I ran 16 crystals that contain strontium through VASP 6.6.1 at the r2SCAN level. The table gives their band gaps. All crystal structures come from an earlier relaxation with PBEsol. The mean atomic mass isn't a calculated result. It follows from the formula.

| crystal | band gap (eV) | mean atomic mass (u) |
|---|---|---|
| BaSrZr2O6 (I-42m) | 4.102 | 50.3 |
| Sr2Ca2Al6O13 (Fmm2) | 4.070 | 27.2 |
| BaSrNb4O12 (P2/m) | 4.049 | 43.8 |
| Sr2HfSnO6 (Pmna) | 3.563 | 56.8 |
| SrZr2PbO6 (P4/mmm) | 3.548 | 57.3 |
| Sr2ZrSnO6 (Amm2) | 3.415 | 48.1 |
| Sr2HfTiO6 (P4/mbm) | 2.433 | 49.8 |
| SrTiSnPbO6 (P4mm) | 2.180 | 55.7 |
| SrTi2PbO6 (P4mm) | 1.907 | 48.7 |
| SrZnNF (P4/nmm) | 1.850 | 46.5 |
| SrMnO3 (C222_1) | 1.657 | 38.1 |
| BaSr2Al3Si3H3 (R3) | 0.832 | 40.1 |
| BaSrGe2O6 (P4/mmm) | 0.342 | 46.6 |
| BaSrZrRuO6 (Pmmm) | 0.000 | 51.3 |
| Sr2VReO6 (Fm-3m) | 0.000 | 50.8 |
| SrCaHfIrO6 (I-4) | 0.000 | 59.4 |

A similar mean atomic mass doesn't mean a similar band gap. BaSrZr2O6 has 50.3 u and Sr2HfTiO6 has 49.8 u, yet their band gaps are 4.102 eV and 2.433 eV. In this set, band gap and mean atomic mass look unrelated.